Table of substitution energy and distance to the site's neighbours for platinum-doped crystals

UPET calculations at the PET-OMat-S level provide the substitution energy and distance to the site's neighbours listed here for 9 platinum-doped crystals.

| crystal | crystal structure | defect | substitution energy (eV) | mean distance to neighbours (Å) |
|---|---|---|---|---|
| NbAl2Ru | I-4m2 | Pt-doped, cell of 32 atoms | −0.7 | 2.81 |
| AlCoCu2 | P4mm | Pt-doped, cell of 32 atoms | −0.5 | 2.70 |
| TaPd3 | I4/mmm | Pt-doped, cell of 36 atoms | −0.4 | 2.80 |
| Pd2Si | P-62m | Pt-doped, cell of 27 atoms | −0.1 | 2.43 |
| Au | fcc | Pt-doped, cell of 27 atoms | 0.0 | 2.92 |
| CdSiP2 | I-42d | Pt-doped, cell of 40 atoms | 0.3 | 2.37 |
| NiS2 | Pa-3 | Pt-doped, cell of 24 atoms | 0.4 | 2.44 |
| LiNbO3 | R3c | Pt-doped, cell of 70 atoms | 6.2 | 2.25 |
| TiN | rock salt | Pt-doped, cell of 54 atoms | 7.3 | 2.21 |

With 2.92 Å, Pt-doped Au has the largest distance to the site's neighbours listed, while Pt-doped TiN has the smallest at 2.21 Å. Crystals with a larger distance to the site's neighbours mostly have a lower substitution energy. Against the tendency, Pt-doped Au has a larger distance to the site's neighbours than Pt-doped AlCoCu2 (2.92 Å against 2.70 Å) and still a substitution energy that is higher, 0.0 eV against −0.5 eV.

Neutral defects are assumed throughout, and the energies are for exchange of atoms with the pure elements.